## Crystals of space group Pm-3m: effective hole mass and band gap

The table lists the effective hole mass and band gap of 8 crystals of space group Pm-3m. All values were calculated with LDA in FLEUR. The geometries come from an earlier relaxation with PBEsol.

| crystal | hole mass (mₑ) | band gap (eV) |
|---|---|---|
| Rb3LiI4 | 0.91 | 3.11 |
| Ca3AsN | 0.18 | 0.61 |
| KAg3Br4 | 0.62 | 0.50 |
| CsK3H4 | 0.74 | 2.17 |
| Ba3SrF8 | 2.90 | 6.29 |
| Mg3SbH3 | 0.57 | 1.24 |
| Mg3PH3 | 0.70 | 2.07 |
| Na4Br3Cl | 0.98 | 4.03 |

As a rule, the effective hole mass is larger where the band gap is larger. The rule is not strict. Not every pair fits. For Ca3AsN the band gap is 0.61 eV and the effective hole mass is 0.18 mₑ. For KAg3Br4 they are 0.50 eV and 0.62 mₑ. The effective hole mass of Ca3AsN is smaller, although its band gap is larger. The largest band gap belongs to Ba3SrF8, at 6.29 eV. The smallest band gap belongs to KAg3Br4, at 0.50 eV.